Crystals of space group Pn-3m: mean nearest-neighbour distance and density

Values for mean nearest-neighbour distance and density of 14 crystals of space group Pn-3m come from r2SCAN calculations run in VASP.

```
crystal	mean nearest-neighbour distance (Å)	density (g/cm³)
Ni3Cu2PdSn2	2.61	9.804
Cd3As2	2.77	6.207
Ni2Si3Ge	2.37	5.578
Hg2O	2.25	9.899
Hg3Sb2	2.96	8.818
Co2Si3Ge	2.33	5.867
Hg3As2	2.81	9.128
LiAg3O2	2.41	6.952
Y2O3	2.30	4.983
In2Se	2.93	3.322
In2S	2.79	3.234
Sn3P2	2.84	4.919
CuAg2Au3Sn2	2.89	12.426
Hg2S	2.63	6.457
```

The density ranges from 3.234 g/cm³ for In2S to 12.426 g/cm³ for CuAg2Au3Sn2. Sorting by the density does not sort the mean nearest-neighbour distance in any clear way.